**Results for crystals of space group I4/mmm: formation energy, mean nearest-neighbour distance and density**

For 14 crystals of space group I4/mmm, formation energy, mean nearest-neighbour distance and density were calculated with PBEsol using VASP. The results are given below.

| crystal | formation energy (eV/atom) | mean nearest-neighbour distance (Å) | density (g/cm³) |
|---|---|---|---|
| NiPt2 | -0.0656 | 2.5878 | 18.3 |
| V3Pt4 | -0.4126 | 2.5914 | 15.4 |
| TaGa3 | -0.2252 | 2.6706 | 10.5 |
| In3Au | -0.0120 | 3.1514 | 10.0 |
| HfNb2O6 | -2.8331 | 2.1485 | 8.3 |
| InSn3 | -0.0101 | 3.2805 | 7.4 |
| Ba4HfTi2SnO12 | -3.0957 | 2.1658 | 7.1 |
| Sn4PbTe5 | -0.3049 | 3.1400 | 6.9 |
| HfAl3 | -0.4120 | 2.8059 | 6.4 |
| MnAg2F4 | -1.4165 | 2.0751 | 5.7 |
| Co2Pd3Si10 | -0.4154 | 2.3794 | 5.5 |
| ScAl8Co4 | -0.5300 | 2.5059 | 4.7 |
| NaLi2Ga2 | -0.0413 | 2.6368 | 2.8 |
| Li2CN2 | -0.7268 | 1.5638 | 1.5 |

The highest formation energy in the table belongs to InSn3 (-0.0101 eV/atom), the lowest to Ba4HfTi2SnO12 (-3.0957 eV/atom). Where the formation energy is higher, the mean nearest-neighbour distance is usually larger too. Compared with HfAl3, NiPt2 has a higher formation energy (-0.0656 eV/atom against -0.4120 eV/atom) but a smaller mean nearest-neighbour distance (2.5878 Å against 2.8059 Å), contrary to the tendency. The mean formation energy is -2.1136 eV/atom among the 3 crystals that contain hafnium and -0.3782 eV/atom among the rest.